### Computed ionisation energy and band gap for films with (110) faces

Listed here are 11 films with (110) faces with their ionisation energy and band gap, calculated with revTPSS in VASP. We took the structures from earlier relaxations with PBEsol.

\begin{tabular}{lrrrr}
\hline
crystal & crystal structure & film & ionisation energy (eV) & band gap (eV) \\
\hline
CsKSe(110) & half-Heusler & 11.3 Å & 3.255 & 1.99 \\
LaSO(110) & Cmce & 8.0 Å & 3.615 & 2.16 \\
InAlN2(110) & P4/mmm & 8.8 Å & 3.711 & 0.55 \\
BaTe(110) & – & 10 Å, Ba at the surface & 4.031 & 1.59 \\
NaSi2N3(110) & Cmc2\_1 & 14.3 Å & 4.408 & 3.29 \\
In2SbAs(110) & – & 9 Å, Sb at the surface & 4.471 & 0.68 \\
Si(110) & diamond & 11.5 Å, H-capped & 4.756 & 0.94 \\
InN(110) & zinc blende & 10.6 Å & 5.190 & 0.45 \\
CdTe(110) & zinc blende & 13.8 Å & 5.280 & 1.48 \\
CuBS2(110) & I-42d & 5.3 Å & 5.604 & 1.16 \\
SiGeO4(110) & C222\_1 & 10.0 Å & 8.109 & 3.98 \\
\hline
\end{tabular}

Across the table, the ionisation energy does not predict the band gap in any clear way. The band gap is largest for SiGeO4(110) and smallest for InN(110). The ionisation energy of NaSi2N3(110) (4.408 eV) is close to that of In2SbAs(110) (4.471 eV). The band gap, however, is 3.29 eV for NaSi2N3(110) and 0.68 eV for In2SbAs(110).